Below are 10 crystals that contain strontium. For each, maximum zone-centre phonon frequency without LO shift and transverse speed of sound were computed with SevenNet-0+D3(BJ) in SevenNet.

```
crystal               max. phonon at Γ, no LO shift (cm⁻¹)  transverse speed of sound (km/s)
SrCaZr2O6 (Cmmm)                                       762                               4.2
BaSrZr2O6 (Fm-3m)                                      824                               4.0
SrTaSbO6 (F-43m)                                       911                               4.0
BaSr2MgGe2O8 (P-3m1)                                   805                               3.2
Sr2HfSnO6 (C2/m)                                       761                               3.2
Sr2SnPbO6 (C2/m)                                       658                               2.7
Sr2ZnTeO6 (C2/m)                                       703                               2.4
SrZnNF (P4/nmm)                                        535                               2.3
Sr2I2O (Cmmm)                                          343                               1.8
SrLi3AlTe4 (P-43m)                                     369                               1.6
```

At the top for transverse speed of sound stands SrCaZr2O6, with 4.2 km/s. At the bottom stands SrLi3AlTe4, with 1.6 km/s. Maximum zone-centre phonon frequency without LO shift and transverse speed of sound go together, as a rule. A higher maximum zone-centre phonon frequency without LO shift mostly comes with a higher transverse speed of sound. BaSrZr2O6 breaks the tendency. With 824 cm⁻¹, its maximum zone-centre phonon frequency without LO shift is higher than the 762 cm⁻¹ of SrCaZr2O6. Its transverse speed of sound of 4.0 km/s is lower than the 4.2 km/s of SrCaZr2O6.